## Crystals of four elements: shear modulus and mean nearest-neighbour distance

The table lists the shear modulus and mean nearest-neighbour distance of 14 crystals of four elements, calculated with Stillinger-Weber in LAMMPS.

| crystal | structure | shear modulus (GPa) | mean nearest-neighbour distance (Å) |
|---|---|---|---|
| Zn4TeSeS2 | R3m | 36 | 2.417 |
| Zn2Cd4Se3S3 | Pc | 35 | 2.464 |
| Zn10Te3SeS6 | P1 | 34 | 2.414 |
| Zn8TeSe3S4 | Pm | 32 | 2.398 |
| Cd6TeSe3S2 | Cm | 32 | 2.584 |
| Zn2Cd2TeSe3 | Fmm2 | 30 | 2.540 |
| ZnCd6HgSe8 | P1 | 30 | 2.571 |
| Cd3Hg3Se2S4 | Cm | 29 | 2.545 |
| Zn2Cd3Hg3Se8 | Cmm2 | 26 | 2.537 |
| ZnCd3Te2Se2 | Pm | 26 | 2.590 |
| Zn3Hg2Se2S3 | R3m | 26 | 2.416 |
| Cd2Hg3Te4Se | C2 | 18 | 2.717 |
| ZnCdHg2Te4 | P-42m | 17 | 2.715 |
| Zn2CdHg3Te6 | Cm | 17 | 2.707 |

The mean nearest-neighbour distance of Zn10Te3SeS6 (2.414 Å) is close to that of Zn3Hg2Se2S3 (2.416 Å). Their shear modulus, however, differs clearly: 34 GPa for Zn10Te3SeS6, 26 GPa for Zn3Hg2Se2S3. On the whole, the shear modulus is lower where the mean nearest-neighbour distance is larger. Cd6TeSe3S2 goes against this tendency. Its mean nearest-neighbour distance is larger than that of Zn3Hg2Se2S3 (2.584 Å against 2.416 Å), yet its shear modulus, 32 GPa, is higher than the 26 GPa of Zn3Hg2Se2S3. A second exception involves Zn4TeSeS2 and Zn8TeSe3S4. Zn4TeSeS2 has the larger mean nearest-neighbour distance (2.417 Å against 2.398 Å), yet its shear modulus of 36 GPa is higher than the 32 GPa found for Zn8TeSe3S4. Averaged over the 7 crystals that contain mercury, the shear modulus is 23 GPa, compared with 32 GPa for the rest.